Calculated band gap, density, density of states near the Fermi level and mean nearest-neighbour distance, crystals that contain lead

This table holds band gap, density, density of states near the Fermi level and mean nearest-neighbour distance of 11 crystals that contain lead. None of it is measured. I calculated everything with r2SCAN in GPAW 26.7.0.

<table>
<tr><th>crystal</th><th>band gap (eV)</th><th>density (g/cm³)</th><th>DOS within 0.2 eV of the Fermi level (states/eV per atom)</th><th>mean nearest-neighbour distance (Å)</th></tr>
<tr><td>SiGe2Pb (P-4m2)</td><td>0.00</td><td>6.1</td><td>0.05</td><td>2.52</td></tr>
<tr><td>CoCu2PbSe4 (I-42m)</td><td>0.00</td><td>6.3</td><td>0.32</td><td>2.43</td></tr>
<tr><td>Zn2Pb2As3P (C2)</td><td>0.00</td><td>6.4</td><td>0.02</td><td>2.47</td></tr>
<tr><td>Ge3Pb (P-4m2)</td><td>0.00</td><td>6.5</td><td>0.08</td><td>2.56</td></tr>
<tr><td>Ge5SnPb4 (I-4)</td><td>0.00</td><td>7.0</td><td>0.10</td><td>2.70</td></tr>
<tr><td>CaRu2PbO6 (I-42m)</td><td>0.00</td><td>7.6</td><td>0.29</td><td>2.09</td></tr>
<tr><td>GePb7 (P-43m)</td><td>0.00</td><td>8.1</td><td>0.23</td><td>2.86</td></tr>
<tr><td>BaPbO3 (cubic perovskite)</td><td>0.00</td><td>8.2</td><td>0.19</td><td>2.32</td></tr>
<tr><td>GaPb (NiAs type)</td><td>0.00</td><td>8.7</td><td>0.42</td><td>2.87</td></tr>
<tr><td>NaPb3 (Cu3Au type)</td><td>0.00</td><td>9.2</td><td>0.48</td><td>3.46</td></tr>
<tr><td>PtSiPb (half-Heusler)</td><td>0.00</td><td>11.3</td><td>0.37</td><td>2.74</td></tr>
</table>

PtSiPb has the highest density in the table, 11.3 g/cm³. SiGe2Pb has the lowest, 6.1 g/cm³. The density and the density of states near the Fermi level tend to rise together in this table.

Ge5SnPb4 and CoCu2PbSe4 go against this. Ge5SnPb4 has the higher density (7.0 g/cm³ against 6.3 g/cm³), yet its density of states near the Fermi level is lower: 0.10 states/eV per atom against 0.32 states/eV per atom. The tendency fails likewise for BaPbO3 and CaRu2PbO6. Of the two, BaPbO3 has the higher density (8.2 g/cm³ versus 7.6 g/cm³), but its density of states near the Fermi level is lower, at 0.19 states/eV per atom versus 0.29 states/eV per atom. The density hardly differs between CoCu2PbSe4 (6.3 g/cm³) and Zn2Pb2As3P (6.4 g/cm³). The density of states near the Fermi level does: 0.32 states/eV per atom against 0.02 states/eV per atom.